# Defect formation energy and gap between filled and empty levels across a set of point defects in crystals that contain cadmium

The table gives calculated values of the defect formation energy and gap between filled and empty levels for 10 point defects in crystals that contain cadmium. The calculations were done in VASP 6.6.1 with PBEsol.

| crystal | crystal structure | defect | defect formation energy (eV) | gap between filled and empty levels (eV) |
|---|---|---|---|---|
| Cd2WMoO8 | P2 | O vacancy (site 1 of 4), cell of 23 atoms | 3.983 | 1.020 |
| Cd7HgTe2Se6 | Amm2 | Te-on-Cd antisite (site 4 of 4), cell of 32 atoms | 2.443 | 0.066 |
| ZnCdSeS | R3m | S vacancy, cell of 27 atoms | 2.433 | 1.813 |
| Na2Cd3S4 | P-43m | Na vacancy (site 1 of 2), cell of 35 atoms | 2.220 | 0.000 |
| Cd2HgS3 | P3m1 | S vacancy (site 2 of 6), cell of 35 atoms | 1.625 | 0.879 |
| CdHg5Te6 | P31m | Hg vacancy (site 1 of 2), cell of 35 atoms | 1.527 | 0.000 |
| Zn2CdHg2Te5 | Imm2 | Hg interstitial, cell of 31 atoms | 1.467 | 0.000 |
| Sr4CdHgGe2 | R-3m | Sr vacancy (next to 1 Cd, 4 Ge and 3 Hg), cell of 31 atoms | 1.287 | 0.000 |
| Cd2Sn2Sb3P | C2 | Sn vacancy, cell of 31 atoms | 1.113 | 0.034 |
| MgTi2CdO6 | R3 | Ti-on-Mg antisite, cell of 40 atoms | 0.809 | 0.000 |

On the whole, the defect formation energy tends to be higher where the gap between filled and empty levels is larger. The Sn vacancy in Cd2Sn2Sb3P departs from this tendency: its gap between filled and empty levels is larger than that of the Na vacancy in Na2Cd3S4 (0.034 eV against 0.000 eV), yet its defect formation energy is lower (1.113 eV against 2.220 eV). Among these crystals, the defect formation energy is highest for the O vacancy in Cd2WMoO8 (3.983 eV) and lowest for the Ti-on-Mg antisite in MgTi2CdO6 (0.809 eV).